# Calculated band gap, electron affinity and mean nearest-neighbour distance of films with (110) faces that contain nitrogen

For 9 films with (110) faces that contain nitrogen we tabulate the band gap, electron affinity and mean nearest-neighbour distance. These are computed results, obtained with r2SCAN using the unnamed code.

| crystal | crystal structure | film | band gap (eV) | electron affinity (eV) | mean nearest-neighbour distance (Å) |
|---|---|---|---|---|---|
| YSc2N3(110) | I4/mmm | 9.3 Å | 0.446 | 2.856 | 2.218 |
| Ba3ZnN2O(110) | P4/mmm | 11.5 Å | 0.688 | 1.665 | 2.259 |
| YScInN3(110) | I4mm | 4.7 Å | 0.924 | 2.709 | 2.220 |
| GaAlN2(110) | – | 8 Å, Al at the surface | 1.459 | 2.979 | 2.039 |
| ScN(110) | zinc blende | 5.1 Å | 1.468 | 2.098 | 2.036 |
| Mg2SbN3(110) | Cmc2_1 | 15.4 Å | 1.571 | 4.051 | 1.990 |
| GaN(110) | zinc blende | 9.5 Å | 1.957 | 3.983 | 1.902 |
| LiGe2N3(110) | Cmc2_1 | 9.6 Å | 2.878 | 2.986 | 1.832 |
| HfNF(110) | half-Heusler | 16.3 Å | 3.598 | 1.555 | 2.161 |

The electron affinity ranges from 1.555 eV for HfNF(110) up to 4.051 eV for Mg2SbN3(110). The electron affinity and the mean nearest-neighbour distance tend to move in opposite directions: a larger electron affinity mostly goes with a smaller mean nearest-neighbour distance. Compare YSc2N3(110) with ScN(110). The electron affinity is 2.856 eV for YSc2N3(110) and 2.098 eV for ScN(110), so YSc2N3(110) has the larger electron affinity, but its mean nearest-neighbour distance is larger: 2.218 Å against 2.036 Å.